## Table of band gaps for crystals of space group I4_1md

For 7 crystals of space group I4_1md, band gaps were computed using LDA in FLEUR, and the results are collected below. Before these calculations, all structures had been relaxed using PBEsol. Mean atomic mass follows from the chemical formula alone and is given for comparison.

| crystal | band gap (eV) | mean atomic mass (u) |
|---|---|---|
| NbAs | 0.000 | 84 |
| HfTiO4 | 2.331 | 48 |
| MgZnF4 | 4.528 | 28 |
| NbP | 0.000 | 62 |
| TaP | 0.000 | 106 |
| Ga2TeS2 | 1.866 | 66 |
| SiGeO4 | 2.966 | 27 |

Crystals with a higher mean atomic mass mostly have a smaller band gap, though not in every case. MgZnF4 and SiGeO4 go against this: MgZnF4 has the higher mean atomic mass (28 u against 27 u), yet its band gap is larger, 4.528 eV against 2.966 eV.